The table below covers 9 crystals that contain silicon and gives the volume per atom, minimum direct gap and density of each. PBEsol calculations in GPAW supply every value.

| crystal | structure | volume per atom (Å³) | minimum direct gap (eV) | density (g/cm³) |
|---|---|---|---|---|
| BeSiN2 | I-42d | 8.42 | 3.4 | 3.211 |
| Si3Ge3N8 | Imm2 | 9.18 | 2.1 | 5.353 |
| HfTiSi2O8 | I-4m2 | 10.34 | 2.8 | 5.493 |
| Ge2SiN4 | I-42d | 10.83 | 2.6 | 5.026 |
| SiGeSnN4 | I2_12_12_1 | 11.82 | 1.7 | 5.526 |
| ZrPdSi | half-Heusler | 18.31 | 1.2 | 6.825 |
| SiGe7 | Cm | 22.57 | 0.2 | 4.934 |
| Si3Ge4Sn | Pmm2 | 22.99 | 0.3 | 4.456 |
| MgSiSb2 | Pna2_1 | 29.82 | 1.0 | 4.120 |

As a rule, though not without exceptions, the volume per atom is smaller where the minimum direct gap is larger. Compare MgSiSb2 with SiGe7: MgSiSb2 has a larger minimum direct gap (1.0 eV against 0.2 eV), and still its volume per atom is larger (29.82 Å³ against 22.57 Å³). The 4 crystals that contain nitrogen have a mean minimum direct gap of 2.5 eV. The others average 1.1 eV. The minimum direct gap ranges from 0.2 eV for SiGe7 to 3.4 eV for BeSiN2.